Data for crystals of space group P2_1: calculated maximum atomic spin moment and band gap on the k-point mesh

This table collects calculated maximum atomic spin moment and band gap on the k-point mesh for 15 crystals of space group P2_1. The method throughout is r2SCAN, and the program is VASP 6.6.1. The crystal structures were relaxed beforehand with PBE+U, a different method from the one used for the values here. A gap below 0.1 eV counts as zero. The mean atomic mass listed here follows from the formula alone and is not an output of the calculations.

| crystal | max. spin moment of an atom (μB) | gap on the k-point mesh (eV) | mean atomic mass (u) |
|---|---|---|---|
| Ca2MnGaF9 | 4.62 | 3.36 | 28.9 |
| Sr2Fe2F9 | 4.16 | 0.00 | 35.2 |
| MnTlOF3 | 4.11 | 0.00 | 55.4 |
| MnI3O9 | 3.75 | 0.86 | 44.6 |
| MnWBi3O9 | 3.72 | 1.03 | 72.1 |
| Sr2MnIn3O8 | 3.66 | 0.96 | 50.2 |
| HfCrF7 | 2.87 | 2.42 | 40.4 |
| NaCrP2O7 | 2.87 | 2.47 | 22.6 |
| CaV2CoO7 | 2.85 | 0.51 | 28.4 |
| LaMnF7 | 2.80 | 2.91 | 36.3 |
| HfVF7 | 1.87 | 1.74 | 40.3 |
| Sr2VAl3O8 | 1.80 | 1.62 | 31.1 |
| VCu2SiO5 | 1.77 | 0.00 | 31.8 |
| Sr2GaNiF9 | 1.76 | 3.26 | 36.5 |
| LiVOF3 | 1.09 | 0.42 | 21.8 |

- The mean atomic mass hardly differs between Ca2MnGaF9 and CaV2CoO7, at 28.9 u and 28.4 u. Their band gaps on the k-point mesh, 3.36 eV and 0.51 eV, differ clearly.
- For these crystals the mean atomic mass and the band gap on the k-point mesh appear unrelated, at least in any way that is clear from the table.
- Averaged over the 9 crystals that contain oxygen, the band gap on the k-point mesh is 0.87 eV, compared with 2.28 eV for the rest.